**The elastic constant C13 and elastic constant C12 of crystals of space group I-42m**

The table below lists the elastic constant C13 and elastic constant C12 of 14 crystals of space group I-42m, calculated with MACE-MPA-0 in MACE. The mean atomic mass requires no calculation, since it is determined by the formula alone.

| crystal | C13 (GPa) | C12 (GPa) | mean atomic mass (u) |
|---|---|---|---|
| CaIn2Se4 | 16.8 | 30.56 | 83.66 |
| In2CdGeBi4 | 27.5 | 29.74 | 156.32 |
| In2CdGeSb4 | 35.3 | 37.17 | 112.72 |
| Al4GeSb2Te | 41.5 | 41.91 | 68.96 |
| In2CdGeAs4 | 43.9 | 45.55 | 89.30 |
| BeCdPb2As4 | 46.0 | 51.14 | 104.44 |
| In4As3P | 48.7 | 48.72 | 89.38 |
| Mg2ZnHgS4 | 49.5 | 51.27 | 55.35 |
| Mg2InCuS4 | 50.0 | 51.04 | 44.40 |
| ZnBeSn2As4 | 51.4 | 52.46 | 76.44 |
| In2CdGeP4 | 54.8 | 57.16 | 67.32 |
| HfMnCu2S4 | 63.0 | 61.76 | 61.09 |
| Cu2GeO4 | 66.5 | 96.58 | 37.67 |
| Zr2HfNbO8 | 104.0 | 134.28 | 48.49 |

For most pairs of crystals, the one with the higher elastic constant C13 also has the higher elastic constant C12. One counterexample is In2CdGeBi4, whose elastic constant C13 of 27.5 GPa is higher than that of CaIn2Se4 (16.8 GPa). Its elastic constant C12 of 29.74 GPa is nevertheless lower than the 30.56 GPa found for CaIn2Se4. When one element is exchanged for the next member further down its group, as in In2CdGeP4 57.16 GPa, In2CdGeAs4 45.55 GPa, In2CdGeSb4 37.17 GPa, In2CdGeBi4 29.74 GPa, the elastic constant C12 drops each time.